The table lists Poisson's ratio, shear modulus and elastic constant C44 for 9 crystals that contain gallium. All values were calculated with PET-OMat-S in UPET.

| crystal | structure | Poisson's ratio | shear modulus (GPa) | C44 (GPa) |
|---|---|---|---|---|
| YGa2Ni2C | I4/mmm | 0.366 | 35.6 | 39 |
| GaCuHg2Te4 | I-4 | 0.306 | 17.6 | 24 |
| GaCuS2 | P4/mmm | 0.295 | 40.9 | 43 |
| LiGa2CuTe4 | I-42m | 0.288 | 18.4 | 23 |
| Ga3In4Sb6As | R3m | 0.274 | 21.5 | 19 |
| GaIn6As6P | R3m | 0.273 | 27.0 | 24 |
| AlGa2In2P5 | R3m | 0.263 | 38.5 | 34 |
| Li18Ga5Si3 | P3m1 | 0.236 | 19.7 | 16 |
| Ga12Mo | Im-3 | 0.133 | 9.1 | 6 |

Crystals with a higher elastic constant C44 mostly have a higher Poisson's ratio as well. The tendency does not hold for AlGa2In2P5 and LiGa2CuTe4. AlGa2In2P5 has a higher elastic constant C44 (34 GPa vs. 23 GPa). Its Poisson's ratio is nonetheless lower (0.263 vs. 0.288). YGa2Ni2C has the highest Poisson's ratio in the table, at 0.366. Ga12Mo has the lowest, at 0.133.